The following table reports calculated band gaps for 6 crystals of space group P-1 that contain selenium. The calculations were made with PBE, and VASP was used throughout. It should be understood that the mean atomic mass follows from the formula and is not a calculated result.

| crystal | band gap (eV) | mean atomic mass (u) |
|---|---|---|
| Pd3PtSe8 | 0.80 | 96 |
| SnSe2 | 0.71 | 92 |
| PtSe2 | 0.85 | 118 |
| WSe2 | 1.53 | 114 |
| Pd2TeSe5 | 0.00 | 92 |
| Se | 0.00 | 79 |

A tendency is apparent: the mean atomic mass is mostly higher in those crystals where the band gap is larger. Compare WSe2 and PtSe2: the band gap is larger for WSe2 (1.53 eV against 0.85 eV), whereas the mean atomic mass of WSe2 is lower (114 u against 118 u). This does not follow the tendency.